# Surface energy, work function, density of states near the Fermi level and mean nearest-neighbour distance of films with (11-20) faces: calculated values

Using the unnamed code and PBEsol, we determined the surface energy, work function, density of states near the Fermi level and mean nearest-neighbour distance of 11 films with (11-20) faces. The table summarizes these results.

| crystal | crystal structure | film | surface energy (J/m²) | work function (eV) | DOS within 0.2 eV of the Fermi level (states/eV per atom) | mean nearest-neighbour distance (Å) |
|---|---|---|---|---|---|---|
| MgSc2N(11-20) | P6_3/mmc | 8.0 Å | 1.416 | 3.25 | 0.99 | 2.352 |
| HfMoN2(11-20) | P-6m2 | 5.9 Å | 1.882 | 3.97 | 0.90 | 2.063 |
| VP(11-20) | NiAs type | 12.4 Å | 2.273 | 4.49 | 0.77 | 2.324 |
| NbS(11-20) | NiAs type | 6.5 Å | 1.290 | 3.98 | 0.77 | 2.412 |
| CoCu3(11-20) | R-3m | 5.0 Å | 2.143 | 4.52 | 0.72 | 2.389 |
| ZrHfCO(11-20) | R3m | 4.9 Å | 2.851 | 3.56 | 0.56 | 2.203 |
| Ti2VCN2(11-20) | P3m1 | 7.4 Å | 3.092 | 3.53 | 0.51 | 1.969 |
| TiB2(11-20) | P6/mmm | 6.0 Å | 4.386 | 4.69 | 0.45 | 1.913 |
| LaAlSi2(11-20) | P-3m1 | 8.3 Å | 1.072 | 3.60 | 0.41 | 2.591 |
| HfTiCN(11-20) | R3m | 4.7 Å | 3.533 | 3.58 | 0.35 | 2.098 |
| PtTeSe(11-20) | P3m1 | 9.8 Å | 0.947 | 4.76 | 0.30 | 2.496 |

Across the table, the surface energy mostly decreased where the mean nearest-neighbour distance increased. Against this tendency, the mean nearest-neighbour distance of VP(11-20) (2.324 Å) exceeded that of HfMoN2(11-20) (2.063 Å), while the surface energy of VP(11-20), at 2.273 J/m², was higher than that of HfMoN2(11-20), at 1.882 J/m². The extremes of the mean nearest-neighbour distance were 2.591 Å for LaAlSi2(11-20) and 1.913 Å for TiB2(11-20).